**Calculated density, Poisson's ratio and transverse speed of sound for crystals of three elements**

For 11 crystals of three elements, we calculated the density, Poisson's ratio and transverse speed of sound with PBEsol in Quantum ESPRESSO 7.5, and the results are collected below.

```
crystal,structure,density (g/cm³),Poisson's ratio,transverse speed of sound (km/s)
Sn3PbO8,Immm,7.569,0.3158,3.124
TiAl2Ru3,P4/mmm,8.299,0.2900,3.633
HfGeO4,P2/c,7.166,0.3603,2.794
Sc3Au2Pt,P-3m1,10.950,0.3533,1.955
TaSi2C3,I-4m2,6.533,0.3309,3.516
Li4HCl3,Pm-3m,1.876,0.2065,3.646
Sc2InN3,I4/mmm,5.871,0.2287,4.748
Na2LiF3,Immm,2.737,0.2473,3.449
Sc3PbSe4,Pm-3m,6.227,0.2938,2.440
Sr3MgO4,Pm-3m,4.728,0.2358,3.710
Sc2ZnCd,Heusler,5.664,0.2870,2.652
```

A higher density tends to go with a higher Poisson's ratio, although not in every case. This does not hold for TiAl2Ru3 and TaSi2C3. The density of TiAl2Ru3 is higher (8.299 g/cm³ against 6.533 g/cm³), but its Poisson's ratio of 0.2900 is lower than the 0.3309 of TaSi2C3. Sc2InN3 and Na2LiF3 go against the tendency as well. With 5.871 g/cm³, Sc2InN3 has the higher density (the figure for Na2LiF3 is 2.737 g/cm³), but at 0.2287 its Poisson's ratio is lower than that of Na2LiF3, 0.2473.